In this example we consider 15 crystals that contain aluminium. For each of them the elastic constant C11, maximum zone-centre phonon frequency without LO shift and Young's modulus were calculated at the PET-MAD-S 1.6 level using UPET, and the results are collected in the following table.

\begin{tabular}{lrrr}
\hline
crystal & C11 (GPa) & max. phonon at Γ, no LO shift (cm⁻¹) & Young's modulus (GPa) \\
\hline
SrAl2Ga2 (P-3m1) & 81.7 & 263 & 50 \\
Th3Al2 (P4/mbm) & 105.2 & 306 & 56 \\
AlAgTe2 (R-3m) & 101.0 & 279 & 64 \\
AlGa2As3 (P3m1) & 126.6 & 367 & 100 \\
AlGa5As6 (R3) & 124.6 & 349 & 100 \\
Al2AsP (R3m) & 138.9 & 413 & 109 \\
Al2GaAs2N (P3m1) & 135.9 & 588 & 109 \\
Ti3AlSi (Pm-3m) & 281.3 & 614 & 111 \\
Nb6AlAs (Pm-3) & 239.4 & 296 & 167 \\
Al7P3N4 (R3m) & 212.6 & 800 & 173 \\
Al2PN (R3m) & 207.1 & 676 & 173 \\
AlGa2PN2 (P3m1) & 229.3 & 744 & 185 \\
ScAl2GaN4 (P3m1) & 318.3 & 804 & 206 \\
Al10WMo (P312) & 235.9 & 405 & 215 \\
Sc2AlN3 (I4/mmm) & 444.5 & 731 & 407 \\
\hline
\end{tabular}

When we compare Young's modulus and elastic constant C11, we find that the two tend to rise together: a higher Young's modulus mostly goes with a higher elastic constant C11. Not every crystal fits this picture. For AlGa2PN2 the Young's modulus is 185 GPa, which is higher than the 111 GPa of Ti3AlSi, but for Ti3AlSi the elastic constant C11 is 281.3 GPa, and that of AlGa2PN2, 229.3 GPa, is lower. The crystals Al2GaAs2N and Ti3AlSi agree closely in Young's modulus (109 GPa against 111 GPa) but differ markedly in elastic constant C11 (135.9 GPa against 281.3 GPa). Of the crystals in the table, Sc2AlN3 has the highest Young's modulus, 407 GPa, and SrAl2Ga2 has the lowest, 50 GPa.